For 6 films with (0001) faces, the electron affinity, minimum direct gap and ionisation energy are given in the following table. The values were obtained from calculations with HSE06 in VASP. A different method, PBE, had been used to relax the crystal structures before these calculations were made.

\begin{tabular}{lrrrrr}
\hline
crystal & crystal structure & film & electron affinity (eV) & minimum direct gap (eV) & ionisation energy (eV) \\
\hline
Sn3N4(0001) & P6\_3/m & 3.5 Å & 4.6 & 2.3 & 6.8 \\
Rh2O3(0001) & R-3c & 7.0 Å & 4.2 & 1.9 & 6.0 \\
Ge(0001) & P6\_3/mmc & 13.3 Å, H-capped & 3.9 & 0.8 & 4.7 \\
AlP(0001) & R-3m & 6.6 Å & 3.1 & 3.2 & 6.1 \\
B6P(0001) & R-3m & 7.9 Å & 3.8 & 2.3 & 6.1 \\
SiO2(0001) & P3\_221 & 5.5 Å & 4.5 & 5.1 & 9.5 \\
\hline
\end{tabular}

The highest ionisation energy in the table is found for SiO2(0001) (9.5 eV), and the lowest ionisation energy for Ge(0001) (4.7 eV). It can be seen that minimum direct gap and ionisation energy mostly rise together: the crystals with a larger minimum direct gap usually have a higher ionisation energy. Not all crystals follow the trend, as AlP(0001) and Sn3N4(0001) show. The minimum direct gap is larger for AlP(0001) (3.2 eV versus 2.3 eV), but the ionisation energy of AlP(0001), 6.1 eV, is lower than that of Sn3N4(0001), 6.8 eV.